For 9 crystals that contain chlorine, the table gives the band gaps as calculated in VASP at the PBE+D3(BJ) level. The crystal structures were relaxed with PBE before these calculations. Mean atomic masses need no calculation of the kind above. They are read off the chemical formula.

| crystal | band gap (eV) | mean atomic mass (u) |
|---|---|---|
| Na2ClF (P4/mmm) | 5.132 | 25.11 |
| K4NaCl5 (C2/m) | 5.005 | 35.66 |
| K2SnCl6 (P4/mnc) | 2.694 | 45.51 |
| BaSrCl2F2 (Imma) | 5.686 | 55.64 |
| Ba2HCl2F (P-4m2) | 3.933 | 60.93 |
| Cs2GaAgCl6 (P-3m1) | 2.344 | 65.61 |
| Cs2GaTlCl3F3 (R3m) | 1.281 | 70.33 |
| Au4BrN3Cl2 (C2) | 0.173 | 98.07 |
| Au4Br2N3Cl (C2) | 0.000 | 102.52 |

Compared pair by pair, the crystal whose mean atomic mass is higher usually has the smaller band gap. BaSrCl2F2 and K4NaCl5 run counter to this tendency. The mean atomic mass of BaSrCl2F2 (55.64 u) exceeds that of K4NaCl5 (35.66 u), whereas the band gap of BaSrCl2F2 (5.686 eV) is larger than that of K4NaCl5 (5.005 eV). BaSrCl2F2 has the largest band gap in the table, 5.686 eV, and Au4Br2N3Cl has the smallest band gap, 0.000 eV. For the 4 entries that contain fluorine, the mean band gap comes to 4.008 eV. The other entries average 2.043 eV.